The table lists the density of states near the Fermi level, work function and surface energy of 17 films with (100) faces. I calculated all values with r2SCAN in VASP.

| crystal | crystal structure | film | DOS within 0.2 eV of the Fermi level (states/eV per atom) | work function (eV) | surface energy (J/m²) |
|---|---|---|---|---|---|
| Hf2Si(100) | I4/mcm | 13.0 Å | 0.6 | 2.88 | 2.80 |
| Ta8W(100) | I4/mmm | 4.9 Å | 0.7 | 3.72 | 2.71 |
| ZnGaCuIr(100) | I-4m2 | 7.6 Å | 0.4 | 4.49 | 1.58 |
| Al2NiPt(100) | I4/mmm | 4.1 Å | 0.5 | 4.86 | 1.61 |
| ScPd7As2(100) | I4/mmm | 8.0 Å | 0.4 | 4.48 | 1.31 |
| Zr2Sb(100) | I4/mmm | 4.1 Å | 1.3 | 3.63 | 1.56 |
| LaMg2Zn2(100) | I4/mmm | 8.6 Å | 0.7 | 3.32 | 0.98 |
| Ag8Au(100) | I4/mmm | 8.6 Å | 0.3 | 4.08 | 1.07 |
| Ru2Si(100) | Pnma | 5.2 Å | 0.9 | 4.35 | 2.51 |
| Cu2PS4(100) | I-42m | 13.3 Å | 0.9 | 6.03 | 0.33 |
| YC2(100) | I4/mmm | 7.2 Å | 0.3 | 3.12 | 1.38 |
| Nb2Ni(100) | I4/mcm | 9.2 Å | 1.2 | 3.59 | 2.64 |
| PtRu3(100) | Imm2 | 6.8 Å | 1.2 | 4.85 | 3.03 |
| IrW(100) | Pmma | 8.9 Å | 0.7 | 5.04 | 2.81 |
| Ba2CuO3(100) | Immm | 9.4 Å | 0.2 | 2.72 | 1.31 |
| TaW2Si6(100) | C2/m | 7.9 Å | 0.5 | 4.38 | 2.37 |
| NbW8(100) | I4/mmm | 4.8 Å | 1.5 | 4.04 | 4.50 |

There is no clear trend linking the density of states near the Fermi level to the work function in these results.